**Distance to the site's neighbours, change in volume per atom and maximum gap near the Fermi level for a set of point defects in crystals that contain phosphorus**

We calculated the distance to the site's neighbours, change in volume per atom and maximum gap near the Fermi level of 6 point defects in crystals that contain phosphorus with PBE, using Quantum ESPRESSO. The results are collected in the table.

```
crystal,crystal structure,defect,mean distance to neighbours (Å),change in volume (%),max. gap near the Fermi level (eV)
GaAlP2,P-4m2,"B-doped, cell of 24 atoms",2.06,-4.3,1.4
Al4P3N,P-43m,"C-doped, cell of 32 atoms",1.99,-3.3,0.5
AlP,wurtzite,5.56% S,2.45,-0.2,2.0
GaBP2,R3m,"25% Si, +1% biaxial strain in the (0001) plane",2.29,1.8,0.3
Al5GaAs3P3,Cm,"Sb-doped, cell of 24 atoms",2.60,2.1,1.1
Al3GaSb2P2,P-4m2,"Sn-doped, cell of 32 atoms",2.63,2.3,0.6
```

If one sorts the crystals by change in volume per atom, the distance to the site's neighbours mostly increases along with it: a larger change in volume per atom tends to come with a larger distance to the site's neighbours. One exception is C-doped Al4P3N. Its change in volume per atom is larger than that of B-doped GaAlP2 (-3.3 % against -4.3 %), and still its distance to the site's neighbours, at 1.99 Å, is smaller than that of B-doped GaAlP2, at 2.06 Å. No crystal in the table exceeds the change in volume per atom of Sn-doped Al3GaSb2P2, which is 2.3 %, and none falls below that of B-doped GaAlP2, which is -4.3 %.